The density and volume per atom in this table were calculated for 8 crystals of space group P6/mmm with PBE. The calculations were run in the unnamed plane-wave code. The mean atomic mass follows from the formula, so it is not a calculated result.

| crystal | mean atomic mass (u) | density (g/cm³) | volume per atom (Å³) |
|---|---|---|---|
| Nb2Te | 104 | 8.031 | 21.6 |
| Be2Cd | 43 | 5.467 | 13.2 |
| Nb2SiN | 57 | 5.434 | 17.4 |
| BeTe | 68 | 5.374 | 21.1 |
| ZrNbSe3 | 84 | 4.701 | 29.7 |
| Zn5O | 57 | 4.257 | 22.3 |
| TiGe2As2 | 69 | 4.040 | 28.2 |
| Mg3GeN | 32 | 2.312 | 22.9 |

The density and the volume per atom tend to move in opposite directions: a higher density usually comes with a smaller volume per atom. Nb2Te goes against this trend. Its density is higher than that of Nb2SiN, 8.031 g/cm³ against 5.434 g/cm³. Yet its volume per atom is larger, 21.6 Å³ against 17.4 Å³. Density is the mean atomic mass divided by the volume per atom. For Nb2Te the mean atomic mass is 104 u, and for Nb2SiN it is 57 u. The heavier atoms of Nb2Te make it the denser crystal even though each atom takes up more room. The tendency is broken again by ZrNbSe3 and Mg3GeN. With 4.701 g/cm³, the density of ZrNbSe3 is higher than the 2.312 g/cm³ of Mg3GeN, whereas its volume per atom is larger, at 29.7 Å³ compared with 22.9 Å³. The atoms of ZrNbSe3 are heavier on average than those of Mg3GeN (84 u against 32 u). Because density is mean atomic mass over volume per atom, this explains why ZrNbSe3 is denser despite its larger volume per atom. Although their densities are close (5.467 g/cm³ for Be2Cd, 5.374 g/cm³ for BeTe), the volumes per atom of Be2Cd and BeTe differ clearly: 13.2 Å³ against 21.1 Å³. Of all entries, Be2Cd has the smallest volume per atom at 13.2 Å³, and ZrNbSe3 the largest at 29.7 Å³.